## Outward shift of the neighbours, maximum shift of a host atom and defect formation energy of point defects in crystals that contain aluminium

The following table gathers 11 point defects in crystals that contain aluminium, together with their outward shift of the neighbours, maximum shift of a host atom and defect formation energy as calculated at the PBEsol level in GPAW 26.7.0.

\begin{tabular}{lrrrrr}
\hline
crystal & crystal structure & defect & mean outward shift of neighbours (Å) & max. shift of a host atom (Å) & defect formation energy (eV) \\
\hline
TiTaAl6 & P-6m2 & Ti-on-Al antisite (site 1 of 2), cell of 24 atoms & -0.005 & 0.1 & -0.3 \\
Na3AlP2 & Ibam & Na vacancy (6-fold site), cell of 23 atoms & 0.068 & 0.4 & 1.8 \\
AlCuAg & P3m1 & Ag-on-Al antisite, cell of 27 atoms & 0.022 & 0.1 & 0.4 \\
Al2AsP & R3m & As-on-Al antisite (next to 1 As and 3 P), cell of 28 atoms & 0.128 & 0.1 & 2.4 \\
Al4Bi2O9 & Pbam & Bi vacancy, cell of 29 atoms & 0.240 & 0.6 & 7.1 \\
Al5GaAs6 & Pmm2 & As-on-Al antisite (site 3 of 3), cell of 24 atoms & 0.125 & 0.1 & 2.2 \\
AlIn5As6 & P3m1 & As-on-In antisite (site 5 of 5), cell of 36 atoms & -0.017 & 0.0 & 1.6 \\
AlGaS3 & C2/m & Al-on-S antisite (next to 1 Al and 3 Ga), cell of 30 atoms & 0.137 & 0.6 & 2.9 \\
Al2Se3 & Cc & Se vacancy (site 2 of 3), cell of 29 atoms & -0.021 & 1.2 & 1.9 \\
Y6AlGaC2 & Fm-3m & Y vacancy, cell of 29 atoms & 0.142 & 0.1 & 3.9 \\
Al2O3 & R3m & O vacancy (site 1 of 3), cell of 34 atoms & -0.129 & 0.1 & 0.6 \\
\hline
\end{tabular}

Of all the crystals here, the Bi vacancy in Al4Bi2O9 has the highest defect formation energy (7.1 eV), while the Ti-on-Al antisite in TiTaAl6 has the lowest (-0.3 eV). If you plot the outward shift of the neighbours against the defect formation energy, most points follow a rising trend, so a higher defect formation energy usually means a larger outward shift of the neighbours. Not every pair follows the trend. Compare the Se vacancy in Al2Se3 and the Ag-on-Al antisite in AlCuAg: the defect formation energy is 1.9 eV for the Se vacancy in Al2Se3 and 0.4 eV for the Ag-on-Al antisite in AlCuAg, while the outward shift of the neighbours is -0.021 Å and 0.022 Å, so here the outward shift of the neighbours is smaller for the crystal whose defect formation energy is higher. You will find one more exception when you look at the O vacancy in Al2O3 and the Ti-on-Al antisite in TiTaAl6: the defect formation energy of the O vacancy in Al2O3 is higher, 0.6 eV against -0.3 eV, while its outward shift of the neighbours is still smaller, -0.129 Å compared with -0.005 Å.

We treat every defect as neutral and compute its energy for atoms exchanged with the pure elements.